## Computed values of mean nearest-neighbour distance and Debye temperature for crystals that contain yttrium

For 8 crystals that contain yttrium, the mean nearest-neighbour distance and Debye temperature were calculated with SevenNet-l3i5 in SevenNet 0.13.0, and the results are collected in the following table.

| crystal | structure | mean nearest-neighbour distance (Å) | elastic Debye temperature (K) |
|---|---|---|---|
| YAsO4 | I4_1/amd | 1.8219 | 468.80 |
| LaYScAlO6 | R3 | 2.0302 | 547.62 |
| YTi3N | Pm-3m | 2.3540 | 273.34 |
| YAl3N4 | Cmmm | 2.0845 | 642.88 |
| YCu | CsCl type | 3.0122 | 241.72 |
| YGaO3 | R3c | 2.0233 | 474.51 |
| YNiSb | half-Heusler | 2.7544 | 268.42 |
| YCd4BiO4 | P4/mmm | 2.3651 | 200.48 |

The mean nearest-neighbour distance ranges from 1.8219 Å for YAsO4 to 3.0122 Å for YCu. Crystals with a higher Debye temperature tend to have a smaller mean nearest-neighbour distance. The tendency does not hold for YAl3N4 and YAsO4. Here YAl3N4 has the higher Debye temperature (642.88 K, against 468.80 K for YAsO4), but its mean nearest-neighbour distance, 2.0845 Å, is larger than the 1.8219 Å found for YAsO4.